Calculated values: maximum gap near the Fermi level, defect formation energy and maximum shift of a host atom of point defects in crystals that contain selenium

The table lists the calculated maximum gap near the Fermi level, defect formation energy and maximum shift of a host atom of 12 point defects in crystals that contain selenium, obtained with PBEsol in the unnamed code.

```
crystal,crystal structure,defect,max. gap near the Fermi level (eV),defect formation energy (eV),max. shift of a host atom (Å)
Zn3TeSeS,P3m1,"S interstitial, cell of 37 atoms",0.25,1.2,0.94
Pt2TeSe3,–,"Pt-on-Te antisite, sheet, cell of 24 atoms",0.27,1.2,0.19
MgSn2Pb2Se5,Imm2,"Se vacancy (next to 4 Pb and 2 Sn), cell of 29 atoms",0.38,2.0,0.21
MgZnSe2,R-3m,"Mg interstitial, cell of 29 atoms",0.41,-0.2,2.87
ZrPtSn2Se4S4,–,"Sn-on-Se antisite (next to 1 Pt and 2 Sn), sheet, cell of 36 atoms",0.55,0.9,0.62
BaLiAgGeSe4,I-4,"Li interstitial, cell of 33 atoms",0.58,-0.4,1.99
ZrSeS,–,"Se vacancy, sheet, cell of 35 atoms",0.80,2.4,0.40
ZnIn2Se4,I-4,"Zn vacancy, −1% biaxial strain in the (001) plane, cell of 34 atoms",0.90,3.2,0.26
WSeS,–,"Se vacancy, sheet, cell of 35 atoms",1.28,2.5,0.14
Zn3Te2Se,I-4m2,"Se vacancy, cell of 29 atoms",1.46,3.3,0.77
Zn5Se2S3,R3m,"S vacancy (site 1 of 3), cell of 29 atoms",1.55,3.7,0.70
Na2SeO4,Fddd,"Se interstitial, cell of 29 atoms",2.43,2.3,1.67
```

The crystals with a larger maximum gap near the Fermi level mostly also have a higher defect formation energy. Compared with the S interstitial in Zn3TeSeS, the Li interstitial in BaLiAgGeSe4 has the larger maximum gap near the Fermi level (0.58 eV against 0.25 eV), yet its defect formation energy is lower, at −0.4 eV against 1.2 eV. The Se interstitial in Na2SeO4 and the Zn vacancy in ZnIn2Se4 also run counter to the trend, with maximum gap near the Fermi level values of 2.43 eV and 0.90 eV but defect formation energy values of 2.3 eV and 3.2 eV, respectively, i.e., a larger maximum gap near the Fermi level but a lower defect formation energy for the Se interstitial in Na2SeO4. Among these crystals, the Se interstitial in Na2SeO4 has the largest maximum gap near the Fermi level, at 2.43 eV, and the S interstitial in Zn3TeSeS the smallest maximum gap near the Fermi level, at 0.25 eV.

The defects considered are neutral, and the pure elements serve as the reservoirs for exchanged atoms.